The values of volume per atom, transverse speed of sound, formation energy and density shown here for 16 crystals of space group Cmmm were obtained from calculations with SevenNet-0, run in SevenNet. Whether every crystal considered here can be made is not something these calculations can establish, and some exist only on paper.

| crystal | volume per atom (Å³) | transverse speed of sound (km/s) | formation energy (eV/atom) | density (g/cm³) |
|---|---|---|---|---|
| ThVB4 | 10.940 | 3.15 | -0.7090 | 8.25 |
| HfGe2SnO8 | 11.165 | 3.84 | -2.0854 | 7.07 |
| ThYNi4B4C2 | 11.269 | 2.70 | -0.5382 | 7.65 |
| Nb2IrRuO8 | 11.615 | 2.85 | -1.7535 | 7.23 |
| ScNbO4 | 12.339 | 4.09 | -3.0020 | 4.53 |
| MnCu3 | 12.398 | 1.92 | 0.1452 | 8.22 |
| V5Ir | 13.592 | 2.28 | -0.2766 | 9.10 |
| Fe2PdPt | 13.822 | 2.19 | -0.1666 | 12.41 |
| TiMo | 16.055 | 2.19 | -0.2685 | 7.44 |
| YRu2ReSi2 | 16.424 | 2.34 | -0.5710 | 8.99 |
| ZrTaMo | 18.704 | 1.26 | 0.0165 | 10.89 |
| Mg3ZnSe4 | 20.622 | 2.49 | -1.0097 | 4.57 |
| In2CuAu | 21.511 | 1.19 | -0.0983 | 9.46 |
| Na2YS2F | 21.905 | 2.82 | -1.9663 | 2.75 |
| Sr2Ca4GeSnO2 | 23.761 | 2.69 | -1.5774 | 3.91 |
| FePb3S4 | 23.786 | 1.76 | -0.3294 | 7.03 |

Of all the entries, ScNbO4 reaches the highest transverse speed of sound and In2CuAu the lowest, with 4.09 km/s and 1.19 km/s respectively. There is a general tendency for a higher transverse speed of sound to go with a lower formation energy. The tendency does not hold for Fe2PdPt and FePb3S4. Although the transverse speed of sound of Fe2PdPt is higher (2.19 km/s compared with 1.76 km/s), its formation energy of -0.1666 eV/atom is higher than the -0.3294 eV/atom of FePb3S4. Of the crystals in the table, 4 contain oxygen. Their mean transverse speed of sound is 3.37 km/s, against 2.19 km/s for the others.